Each of the 20 point defects in crystals that contain titanium below was calculated with PET-OMat-S in UPET 0.3.1, and the table gives the resulting outward shift of the neighbours and defect formation energy.

\begin{tabular}{lrrrr}
\hline
crystal & crystal structure & defect & mean outward shift of neighbours (Å) & defect formation energy (eV) \\
\hline
Sr2HfTiO6 & I4/m & Hf vacancy, cell of 39 atoms & 0.07 & 15.601 \\
La2Ti2O7 & Fd-3m & Ti vacancy, cell of 43 atoms & 0.32 & 14.937 \\
KLaTi2O6 & P4/mmm & La vacancy, cell of 39 atoms & 0.09 & 12.127 \\
Ti2CN & R-3m & Ti vacancy, +1.5\% biaxial strain in the (0001) plane, cell of 27 atoms & 0.07 & 5.522 \\
ZrTi3Si8 & C222 & Ti vacancy (site 1 of 2), cell of 23 atoms & -0.03 & 3.872 \\
ZrTi2N3 & I4/mmm & N vacancy (next to 2 Ti and 4 Zr), cell of 29 atoms & 0.04 & 3.099 \\
TiW2 & Cmmm & W vacancy (site 3 of 3), cell of 35 atoms & -0.06 & 3.064 \\
Ti3Ta3Cu2Ru4 & P-3m1 & Ru vacancy (8-fold site), cell of 35 atoms & -0.11 & 2.218 \\
BaTiO3 & P4mm & Ti-on-Ba antisite, cell of 40 atoms & -0.05 & 2.075 \\
Hf4TiN5 & C2/m & Hf vacancy (site 2 of 2), cell of 29 atoms & 0.09 & 2.048 \\
HfTiCN & R3m & C-on-N antisite, cell of 28 atoms & -0.01 & 1.727 \\
Ti3TaSi3Ge & Pmm2 & Si-on-Ti antisite (site 3 of 3), cell of 32 atoms & 0.04 & 1.546 \\
Ti2Ta2C3 & R3m & C vacancy (site 3 of 3), cell of 27 atoms & 0.02 & 0.881 \\
Ti4C3 & C2/m & C vacancy (5-fold site), +3\% biaxial strain in the (10-10) plane, cell of 27 atoms & 0.02 & 0.874 \\
Ti5Si3 & P6\_3/mcm & Si-on-Ti antisite (8-fold site), cell of 32 atoms & -0.01 & 0.357 \\
Hf2TiWC4 & C2/m & Ti-on-Hf antisite, cell of 32 atoms & -0.04 & 0.286 \\
Hf3TiN4 & Pm-3m & Ti-on-Hf antisite, cell of 32 atoms & -0.01 & 0.112 \\
TiCrN2 & P4/mmm & Cr vacancy, cell of 31 atoms & 0.06 & 0.103 \\
HfTiC2 & R-3m & Hf-on-Ti antisite, cell of 28 atoms & 0.04 & -0.202 \\
TiZn3AgP4 & P-43m & Ti-on-P antisite, cell of 36 atoms & 0.40 & -2.469 \\
\hline
\end{tabular}

In this table the defect formation energy and the outward shift of the neighbours show no clear relation. Split by whether they contain oxygen, the crystals give mean defect formation energies of 11.185 eV (the 4 that do) and 1.440 eV (the rest). All defects here are neutral. Their energies refer to atoms exchanged with the pure elements.